Calculated Poisson's ratio, Debye temperature and elastic constant C12 of crystals of three elements

So far, 15 crystals of three elements have been calculated with PET-OMAD-S in UPET 0.3.1, and their Poisson's ratio, Debye temperature and elastic constant C12 are listed in the table.

```json
[
  {"crystal": "Zr5C2N3", "structure": "R-3m", "Poisson's ratio": 0.2371, "elastic Debye temperature (K)": 651, "C12 (GPa)": 125.90},
  {"crystal": "KLiS", "structure": "P4/nmm", "Poisson's ratio": 0.2417, "elastic Debye temperature (K)": 355, "C12 (GPa)": 14.15},
  {"crystal": "GaSbP6", "structure": "R3m", "Poisson's ratio": 0.2428, "elastic Debye temperature (K)": 350, "C12 (GPa)": 41.46},
  {"crystal": "ScNiBi", "structure": "half-Heusler", "Poisson's ratio": 0.2432, "elastic Debye temperature (K)": 313, "C12 (GPa)": 51.38},
  {"crystal": "Sr2NCl", "structure": "R-3m", "Poisson's ratio": 0.2484, "elastic Debye temperature (K)": 318, "C12 (GPa)": 27.29},
  {"crystal": "Na6CdBr8", "structure": "Fm-3m", "Poisson's ratio": 0.2493, "elastic Debye temperature (K)": 185, "C12 (GPa)": 7.87},
  {"crystal": "NaCdP", "structure": "P6_3mc", "Poisson's ratio": 0.2538, "elastic Debye temperature (K)": 255, "C12 (GPa)": 33.30},
  {"crystal": "MgSiN2", "structure": "P3m1", "Poisson's ratio": 0.2707, "elastic Debye temperature (K)": 787, "C12 (GPa)": 112.06},
  {"crystal": "Al4GaP5", "structure": "R3m", "Poisson's ratio": 0.2757, "elastic Debye temperature (K)": 485, "C12 (GPa)": 53.34},
  {"crystal": "HfGeN2", "structure": "P4/mmm", "Poisson's ratio": 0.3027, "elastic Debye temperature (K)": 458, "C12 (GPa)": 131.19},
  {"crystal": "Al2Cu4Pt", "structure": "R3m", "Poisson's ratio": 0.3119, "elastic Debye temperature (K)": 362, "C12 (GPa)": 103.31},
  {"crystal": "TaNb3N4", "structure": "P3m1", "Poisson's ratio": 0.3197, "elastic Debye temperature (K)": 533, "C12 (GPa)": 209.87},
  {"crystal": "CoRuSi2", "structure": "P4/mmm", "Poisson's ratio": 0.3206, "elastic Debye temperature (K)": 523, "C12 (GPa)": 194.84},
  {"crystal": "NbGaC2", "structure": "P-3m1", "Poisson's ratio": 0.3376, "elastic Debye temperature (K)": 461, "C12 (GPa)": 183.68},
  {"crystal": "ZrAlNi2", "structure": "Heusler", "Poisson's ratio": 0.3873, "elastic Debye temperature (K)": 320, "C12 (GPa)": 125.75}
]
```

Ranked by Debye temperature, MgSiN2 stands at the top with 787 K and Na6CdBr8 at the bottom with 185 K. Where the Debye temperature is higher, the elastic constant C12 is usually higher too.

Against this trend, KLiS has a higher Debye temperature than ScNiBi (355 K and 313 K), but its elastic constant C12 of 14.15 GPa is lower than the 51.38 GPa of ScNiBi. Similar Debye temperatures do not mean similar elastic constants C12, as Sr2NCl and ZrAlNi2 show with 318 K and 320 K against 27.29 GPa and 125.75 GPa. For the rest of the table the mean Debye temperature is 361 K, whereas the 5 crystals that contain nitrogen average 549 K.